CP2K calculations with PBE gave the mean nearest-neighbour distance, Fermi velocity and density of states near the Fermi level of the 17 crystals that contain aluminium tabulated below.

```
crystal      structure  mean nearest-neighbour distance (Å)  mean Fermi velocity (×10⁵ m/s)  DOS within 0.2 eV of the Fermi level (states/eV per atom)
TaAl2Ni         I4/mmm                                 2.74                            2.56                                                      0.876
TiNbAlC            R3m                                 2.33                            3.20                                                      0.309
AlOs2Mo        Heusler                                 2.66                            3.54                                                      0.615
NbAl2Ru          I-4m2                                 2.78                            3.73                                                      0.534
AlCuPtRh         F-43m                                 2.65                            3.75                                                      0.748
HfAl           WC type                                 2.99                            3.80                                                      1.091
ZrAl              Cmcm                                 2.78                            3.93                                                      0.715
AlW3              P2/m                                 2.70                            4.00                                                      0.648
Al2NiRh         P4/mmm                                 2.54                            4.55                                                      0.447
AlNi              R-3m                                 2.51                            6.22                                                      0.409
AlNiCu            Imm2                                 2.52                            6.29                                                      0.460
TaAlSiC            R3m                                 2.25                            6.43                                                      0.266
Al2Ni           I4/mmm                                 2.55                            7.97                                                      0.263
Al2PN             R-3m                                 2.24                            8.30                                                      0.204
AlBPN             Pmm2                                 1.80                            8.41                                                      0.158
Al2CuPt           P4mm                                 2.58                            8.46                                                      0.253
Al2Pt     antifluorite                                 2.57                            9.88                                                      0.398
```

HfAl has the largest mean nearest-neighbour distance in the table (2.99 Å), AlBPN the smallest mean nearest-neighbour distance (1.80 Å). Crystals with a higher density of states near the Fermi level mostly have a larger mean nearest-neighbour distance. The tendency fails for AlNi compared with Al2CuPt: density of states near the Fermi level 0.409 states/eV per atom against 0.253 states/eV per atom, yet mean nearest-neighbour distance 2.51 Å against 2.58 Å, so its mean nearest-neighbour distance is smaller despite its higher density of states near the Fermi level. Calculations of this kind do not show whether all of these crystals can be made. Some exist only on paper.